Lattice parameter b, density, density of states near the Fermi level and lattice parameter a of crystals of space group Pmm2 that contain carbon

Below are 8 crystals of space group Pmm2 that contain carbon. For each one, the table shows the lattice parameter b, density, density of states near the Fermi level and lattice parameter a that come out of our rev-vdW-DF2 calculations in CP2K 2026.2.

| crystal | b (Å) | density (g/cm³) | DOS within 0.2 eV of the Fermi level (states/eV per atom) | a (Å) |
|---|---|---|---|---|
| TaWCN | 2.936 | 15.3 | 0.09 | 2.855 |
| NbWCN | 2.939 | 11.7 | 0.11 | 2.860 |
| HfSiC2 | 3.075 | 7.7 | 0.36 | 2.654 |
| SiPbC2 | 3.177 | 6.8 | 0.33 | 2.676 |
| SnGeSiC | 4.012 | 5.1 | 0.31 | 3.282 |
| ZrSiC2 | 3.088 | 4.7 | 0.40 | 2.641 |
| SiSnC2 | 3.105 | 4.6 | 0.34 | 2.643 |
| TiSiC2 | 2.975 | 3.7 | 0.40 | 2.577 |

If we scan the lattice parameter a column, SnGeSiC comes out on top and TiSiC2 ends up at the bottom. Density of states near the Fermi level and lattice parameter a tend to pull in opposite directions here: a higher density of states near the Fermi level usually comes with a smaller lattice parameter a. Take SnGeSiC and TaWCN. The density of states near the Fermi level of SnGeSiC is higher, 0.31 states/eV per atom against 0.09 states/eV per atom, but its lattice parameter a, 3.282 Å, is larger than that of TaWCN, 2.855 Å. TiSiC2 2.577 Å, ZrSiC2 2.641 Å, HfSiC2 2.654 Å: we swap one element for the next one down its group, and the lattice parameter a goes up at every step.